**Table of Young's modulus, maximum zone-centre phonon frequency without LO shift and Debye temperature, crystals that contain tungsten**

The table lists the Young's modulus, maximum zone-centre phonon frequency without LO shift and Debye temperature of 15 crystals that contain tungsten. All values were calculated with MACE-MPA-0 in MACE.

\begin{tabular}{lrrr}
\hline
crystal & Young's modulus (GPa) & max. phonon at Γ, no LO shift (cm⁻¹) & elastic Debye temperature (K) \\
\hline
VWC2 (P-3m1) & 547 & 632.6 & 686 \\
WMo2Si6 (C222) & 450 & 427.1 & 685 \\
VW2Si6 (C2/m) & 417 & 392.2 & 635 \\
Ta5Cr2WN8 (C2/m) & 412 & 591.6 & 529 \\
TaVWC3 (Imm2) & 407 & 631.1 & 549 \\
NbWSi4 (I4\_1/amd) & 404 & 402.2 & 632 \\
VWN2 (Imm2) & 377 & 441.3 & 555 \\
VWCN (P3m1) & 361 & 473.3 & 546 \\
HfNbW2C4 (Pmm2) & 322 & 615.0 & 459 \\
RhIrW6 (Pm-3) & 287 & 146.0 & 318 \\
HfW2N3 (I4/mmm) & 254 & 542.7 & 378 \\
Al5CuWMo (P4/mmm) & 201 & 330.9 & 456 \\
VWO4 (P2\_1/c) & 179 & 647.5 & 457 \\
HfWO4 (Pc) & 174 & 621.8 & 373 \\
IrWO5 (Amm2) & 147 & 804.5 & 367 \\
\hline
\end{tabular}

The maximum zone-centre phonon frequency without LO shift spans from 146.0 cm⁻¹ for RhIrW6 to 804.5 cm⁻¹ for IrWO5. In this set, the Young's modulus does not follow the maximum zone-centre phonon frequency without LO shift. VWC2 and HfWO4 nearly match in maximum zone-centre phonon frequency without LO shift (632.6 cm⁻¹, 621.8 cm⁻¹). In Young's modulus they are well apart (547 GPa, 174 GPa). Split the table by whether the crystals contain oxygen. The 3 that do have a mean maximum zone-centre phonon frequency without LO shift of 691.3 cm⁻¹. The others have 468.8 cm⁻¹.